Below are 13 crystals of space group P6_3/mmc with their volume per atom and formation energy, all computed with PBEsol using VASP.

```
crystal     volume per atom (Å³)  formation energy (eV/atom)
InGeP                     20.862                      0.2883
La3Hg                     29.755                     −0.2495
Nb2Al3C4                  11.100                     −0.3107
MgCuP                     15.276                     −0.4149
KAgO                      18.517                     −0.5120
Ta3AlC2                   13.069                     −0.6347
RuPbO3                    12.393                     −1.0282
Hf2AlN                    15.373                     −1.2134
CsTiBr3                   29.902                     −1.5551
BaZrS3                    24.335                     −1.8140
BaCO3                     13.931                     −2.2577
NaSmO2                    17.790                     −2.4016
Ba3CaNb2O9                15.380                     −3.0453
```

Of all entries, CsTiBr3 reaches the largest volume per atom, 29.902 Å³, while Nb2Al3C4 has the smallest volume per atom, 11.100 Å³. Here the volume per atom gives no clear indication of the formation energy.